Crystals with the rock-salt structure: calculated Debye temperature, longitudinal speed of sound, Poisson's ratio and volume per atom

For 11 crystals with the rock-salt structure, the Debye temperature, longitudinal speed of sound, Poisson's ratio and volume per atom listed here were calculated with rev-vdW-DF2, using CP2K.

```
crystal,elastic Debye temperature (K),longitudinal speed of sound (km/s),Poisson's ratio,volume per atom (Å³)
ZrC,707,8.32,0.21,12.89
GaN,693,7.49,0.22,9.78
CaO,666,8.05,0.21,14.00
NaF,482,5.54,0.20,12.54
KF,338,4.79,0.26,19.05
RbF,232,3.57,0.28,22.76
PbS,223,3.58,0.26,27.39
SrTe,211,3.65,0.24,37.40
PbTe,179,3.07,0.24,35.97
CsF,177,2.97,0.29,27.63
BaTe,176,3.27,0.26,43.56
```

The volume per atom ranges from 9.78 Å³ for GaN to 43.56 Å³ for BaTe. A larger volume per atom is, for the most part, accompanied by a lower Debye temperature. One exception is SrTe: its volume per atom is larger than that of CsF (37.40 Å³ against 27.63 Å³), yet its Debye temperature, 211 K, is higher than that of CsF, 177 K.